**Bulk moduli of crystals that contain indium**

The table lists the bulk moduli of 11 crystals that contain indium, calculated with LDA in the unnamed plane-wave code. The formula alone fixes the mean atomic mass, so it is not a calculated result.

```
crystal,structure,mean atomic mass (u),bulk modulus (GPa)
In2O3,corundum,55.53,177
InAs,Fm-3m,94.87,77
InSe,P-6m2,96.90,28
Pd3In,Pm-3m,108.52,192
PdIn,CsCl type,110.62,150
AgIn2,I4/mcm,112.50,76
InSb,Fm-3m,118.29,61
In3SbTe2,Immm,120.24,56
Ta2InC,P6_3/mmc,122.18,201
In2Te3,R-3m,122.49,49
PtIn2,Fm-3m,141.57,118
```

The bulk modulus ranges from 28 GPa for InSe to 201 GPa for Ta2InC. Knowing the mean atomic mass tells us little about the bulk modulus here.